**Crystals of space group R-3 and their computed static permittivity, minimum direct gap, bulk modulus and Debye temperature**

For 14 crystals of space group R-3, we calculated static permittivity, minimum direct gap, bulk modulus and Debye temperature with PBEsol as implemented in VASP 6.6.1, and the results are collected below.

| crystal | static relative permittivity | minimum direct gap (eV) | bulk modulus (GPa) | elastic Debye temperature (K) |
|---|---|---|---|---|
| Al6MoO12 | 24.3 | 2.529 | 228 | 831 |
| MgZrB2O6 | 13.1 | 4.379 | 145 | 686 |
| ScAlGa2O6 | 16.6 | 3.796 | 182 | 684 |
| Mg6TeSeO12 | 9.4 | 2.839 | 135 | 633 |
| YAlO3 | 15.4 | 4.793 | 179 | 567 |
| CdTiO3 | 21.6 | 3.123 | 167 | 441 |
| CdGeO3 | 13.3 | 1.753 | 166 | 424 |
| ScGaBi2O6 | 55.7 | 2.727 | 115 | 402 |
| NaSbO3 | 7.8 | 2.936 | 78 | 390 |
| La2CdSiO6 | 26.1 | 4.097 | 161 | 366 |
| NaPF6 | 3.6 | 7.447 | 9 | 257 |
| LiNbCl6 | 15.8 | 2.186 | 14 | 224 |
| RbPF6 | 5.1 | 7.243 | 15 | 210 |
| CsNbF6 | 6.4 | 5.679 | 10 | 166 |

Of all entries, Al6MoO12 has the highest Debye temperature, at 831 K, and CsNbF6 the lowest, at 166 K. The Debye temperature and the bulk modulus tend to go up together: where the Debye temperature is higher, the bulk modulus is mostly higher as well. Look at MgZrB2O6 and YAlO3 to see that the rule is not strict: MgZrB2O6 has a higher Debye temperature (686 K against 567 K), but a lower bulk modulus (145 GPa against 179 GPa). Averaged over the 10 crystals that contain oxygen, the Debye temperature is 542 K, compared with 214 K for the rest. Whether all of these crystals can be made is not something these calculations show. A few of them exist only on paper.